Formation energy, lattice parameter a and band gap calculated for crystals of space group Fm-3m that contain chlorine

The following table reports calculated formation energy, lattice parameter a and band gap for 7 crystals of space group Fm-3m that contain chlorine, obtained with PBEsol in VASP. The mean atomic mass is included for reference and is fixed by the formula, independent of the calculations.

```
crystal     mean atomic mass (u)  formation energy (eV/atom)  a (Å)  band gap (eV)
K3LaCl6                     46.9                     -2.0762  11.31          4.493
Cs2TiCl6                    58.5                     -1.9199  10.18          2.231
Rb2TiCl6                    47.9                     -1.8767   9.89          2.100
K2TiCl6                     37.6                     -1.8446   9.71          2.039
Na2TiCl6                    34.1                     -1.6570   9.48          1.924
CsK2GaCl6                   49.4                     -1.5825  10.98          3.747
Cs2GaAuCl6                  74.5                     -1.2905  10.14          0.000
```

With a lattice parameter a of 11.31 Å, K3LaCl6 stands at the upper end of the range, while Na2TiCl6, at 9.48 Å, marks the lower end. In general, the lattice parameter a increases with the band gap, so that a larger band gap mostly goes along with a larger lattice parameter a. This trend is not without exceptions. K2TiCl6 has a larger band gap than Cs2GaAuCl6 (2.039 eV against 0.000 eV), yet its lattice parameter a is smaller (9.71 Å against 10.14 Å). Separating the 4 crystals that contain titanium from the rest gives mean values of the lattice parameter a of 9.82 Å and 10.81 Å, respectively. The lattice parameter a grows steadily along Na2TiCl6 9.48 Å, K2TiCl6 9.71 Å, Rb2TiCl6 9.89 Å, Cs2TiCl6 10.18 Å, a series in which one element descends through its group while the rest of the composition is unchanged.